Computed density, elastic constant C11 and bulk modulus of crystals that contain oxygen

For 10 crystals that contain oxygen I computed density, elastic constant C11 and bulk modulus at the rigid-ion Morse level in LAMMPS 22 Jul 2025. The table gives the values.

| crystal | density (g/cm³) | C11 (GPa) | bulk modulus (GPa) |
|---|---|---|---|
| ZrTiCo2O6 (R3) | 5.2 | 296 | 146 |
| Ca2ZrSnO6 (P4/mmm) | 4.7 | 291 | 171 |
| Ca4ZnO5 (I4/m) | 4.0 | 246 | 125 |
| CaSnO3 (R-3) | 5.1 | 247 | 137 |
| MgZn5O6 (R3) | 5.3 | 205 | 145 |
| SrGeO3 (cubic perovskite) | 6.2 | 288 | 201 |
| GeSnO4 (F-43m) | 2.9 | 107 | 93 |
| Ba3Sn2O7 (I4/mmm) | 6.8 | 216 | 117 |
| Ca4ZnO5 (I4/mmm) | 3.9 | 205 | 123 |
| BaO (rock salt) | 6.1 | 138 | 57 |

I find the highest density for Ba3Sn2O7 (6.8 g/cm³) and the lowest for GeSnO4 (2.9 g/cm³). The elastic constant C11 and the density do not appear to be related in any clear way here.